# Sheets that contain tellurium: effective electron mass and effective hole mass

For 6 sheets that contain tellurium I ran PBEsol calculations in CP2K 2026.2 to get the effective electron mass and effective hole mass. The values are in the table.

| crystal | electron mass (mₑ) | hole mass (mₑ) |
|---|---|---|
| GaTe | 0.27 | 2.272 |
| InTe | 0.32 | 0.824 |
| Mo3TeS5 | 0.69 | 0.656 |
| BiSbTe3 | 0.09 | 0.484 |
| W3TeS5 | 0.58 | 0.455 |
| WTeSe | 0.31 | 0.433 |

Mo3TeS5 has the largest effective electron mass in the table (0.69 mₑ), and BiSbTe3 has the smallest effective electron mass (0.09 mₑ). There is no clear trend linking the effective hole mass to the effective electron mass across these rows.